## Calculated mean nearest-neighbour distance, formation energy and minimum direct gap for crystals of space group Cmcm

Using r2SCAN in the unnamed code, we calculated the mean nearest-neighbour distance, formation energy and minimum direct gap of 11 crystals of space group Cmcm, which the table below summarizes.

| crystal | mean nearest-neighbour distance (Å) | formation energy (eV/atom) | minimum direct gap (eV) |
|---|---|---|---|
| ZrAl2O5 | 1.8826 | -3.3671 | 5.49 |
| BaCaSO | 2.5161 | -2.5383 | 2.64 |
| TlCdI3 | 3.0985 | -0.8723 | 2.60 |
| YAl2N3 | 1.9839 | -1.2618 | 2.53 |
| TlPbI3 | 3.2841 | -0.9126 | 2.53 |
| Rb2PbO3 | 2.3263 | -1.3489 | 1.84 |
| Al4O5 | 1.8181 | -2.7924 | 1.43 |
| CaCo2O4 | 1.9587 | -1.7983 | 0.96 |
| BaNiO2 | 2.0812 | -2.0632 | 0.85 |
| VBiSe4 | 2.3425 | -0.4294 | 0.74 |
| BiSbSe4 | 2.5304 | -0.0839 | 0.52 |

Crystals with a larger mean nearest-neighbour distance tend to have a higher formation energy as well. Compared with YAl2N3, BaCaSO has a larger mean nearest-neighbour distance (2.5161 Å against 1.9839 Å) but a lower formation energy (-2.5383 eV/atom against -1.2618 eV/atom), contrary to the trend. BaCaSO and BiSbSe4 have nearly the same mean nearest-neighbour distance (2.5161 Å and 2.5304 Å) but clearly different values of the formation energy (-2.5383 eV/atom and -0.0839 eV/atom).